Listed: Young's modulus, Debye temperature and maximum zone-centre phonon frequency without LO shift of 12 crystals that contain selenium, computed with MACE-MPA-0 in MACE 0.3.16.

| crystal | structure | Young's modulus (GPa) | elastic Debye temperature (K) | max. phonon at Γ, no LO shift (cm⁻¹) |
|---|---|---|---|---|
| Sr2CaSe3 | P-3m1 | 72.3 | 281 | 224.8 |
| Mg3PbTe2Se2 | Cm | 29.0 | 164 | 260.4 |
| CdSnPb2Se4 | R3m | 45.0 | 169 | 164.9 |
| LaGdSeO2 | P3m1 | 128.0 | 331 | 380.5 |
| Ga4Te2SeS | Pm | 36.3 | 187 | 304.4 |
| MgZn2Se3 | Imm2 | 58.0 | 257 | 269.7 |
| ZnAlAsSe | R3m | 83.7 | 316 | 345.4 |
| Hf3SnSe8 | P2 | 51.1 | 189 | 195.5 |
| KHgSe | C2/m | 21.3 | 126 | 146.7 |
| CuSeCN | R3m | 27.1 | 206 | 2205.4 |
| SrHfSe3 | cubic perovskite | 70.0 | 232 | 204.1 |
| CdHg2Se2S | Imm2 | 35.4 | 152 | 222.4 |

Where the Debye temperature is higher, the Young's modulus is usually higher as well. Compare CuSeCN (Debye temperature 206 K, Young's modulus 27.1 GPa) with CdSnPb2Se4 (Debye temperature 169 K, Young's modulus 45.0 GPa). CuSeCN has the higher Debye temperature, yet the lower Young's modulus. The Debye temperature ranges from 126 K for KHgSe to 331 K for LaGdSeO2.